I calculated the maximum atomic spin moment and defect formation energy for 6 phosphorus vacancies in crystals that contain phosphorus with PBEsol, using VASP, and list the results below.

| crystal | crystal structure | defect | max. spin moment of an atom (μB) | defect formation energy (eV) |
|---|---|---|---|---|
| Co2P | I4/mmm | P vacancy, +1.5% biaxial strain in the (001) plane, cell of 23 atoms | 0.4 | 4.438 |
| LiFeP | P4/nmm | P vacancy, cell of 23 atoms | 1.6 | 4.195 |
| Al3Ga2P5 | Cm | P vacancy (site 4 of 5), cell of 29 atoms | 0.2 | 3.969 |
| AlGa2P3 | I-4m2 | P vacancy (next to 2 Al and 2 Ga), cell of 29 atoms | 0.1 | 3.781 |
| Si2P2S | Cmc2_1 | P vacancy, cell of 29 atoms | 0.2 | 2.424 |
| AlGa2In3P6 | P3m1 | P vacancy (site 5 of 6), cell of 35 atoms | 0.1 | 2.285 |

- The P vacancy in Co2P has the highest defect formation energy in the table, at 4.438 eV, and the P vacancy in AlGa2In3P6 the lowest, at 2.285 eV.
- On the whole, the defect formation energy rises with the maximum atomic spin moment, though not for every pair.
- The P vacancy in LiFeP and the P vacancy in Co2P go against this: the P vacancy in LiFeP has the larger maximum atomic spin moment of the two (1.6 μB against 0.4 μB), yet its defect formation energy is lower (4.195 eV against 4.438 eV).

The energies below are for neutral defects, taking the pure elements as the source and sink of the exchanged atoms.